The lattice parameter b and lattice parameter c given here for 9 crystals of space group Pmmn that contain arsenic are results of PBEsol calculations run in VASP. The mean atomic mass follows from the chemical formula alone.

```
crystal   b (Å)  mean atomic mass (u)  c (Å)
LiCuAsCl  4.671                 45.21  8.038
LiAgAsCl  4.684                 56.30  7.188
GaInAs2   5.618                 83.60  8.211
ScTaSnAs  5.505                104.88  8.529
MgScTaAs  5.359                 81.28  9.009
ScTaInAs  5.493                103.91  8.623
ScTaZnAs  5.268                 91.55  7.773
ScTaCdAs  5.415                103.31  8.639
ScTaAlAs  5.319                 81.95  8.324
```

The mean atomic mass and the lattice parameter b tend to rise together across the table. ScTaInAs has a higher mean atomic mass than GaInAs2, 103.91 u against 83.60 u. Its lattice parameter b is nevertheless smaller, 5.493 Å against 5.618 Å. The tendency likewise fails for ScTaZnAs and MgScTaAs. With 91.55 u, ScTaZnAs exceeds MgScTaAs (81.28 u) in mean atomic mass, yet the lattice parameter b of ScTaZnAs (5.268 Å) is smaller than that of MgScTaAs (5.359 Å). Averaged over the 6 crystals that contain tantalum, the lattice parameter b is 5.393 Å. The remaining crystals average 4.991 Å.